What follows is a table of minimum direct gap and effective hole mass for 8 crystals that contain indium, computed with AM05 in VASP.

| crystal | minimum direct gap (eV) | hole mass (mₑ) |
|---|---|---|
| GaInP2 (P-4m2) | 1.0 | 0.168 |
| Sc2AlIn2N5 (R-3m) | 1.9 | 0.638 |
| YAlInN3 (P3m1) | 1.9 | 0.681 |
| YSc2In2N5 (R-3m) | 1.1 | 0.415 |
| InPS4 (I-4) | 2.5 | 0.872 |
| AlIn2N3 (P3m1) | 0.4 | 0.172 |
| YV2InO8 (I-4) | 2.0 | 2.323 |
| ScAlIn2N4 (Cm) | 1.5 | 1.394 |

- The largest minimum direct gap in the table belongs to InPS4 at 2.5 eV, and the smallest to AlIn2N3 at 0.4 eV.
- In general, a larger minimum direct gap comes with a larger effective hole mass in this table.
- Not every crystal follows the trend. For Sc2AlIn2N5 the minimum direct gap is 1.9 eV, larger than the 1.5 eV of ScAlIn2N4, and still its effective hole mass (0.638 mₑ) is smaller than that of ScAlIn2N4 (1.394 mₑ).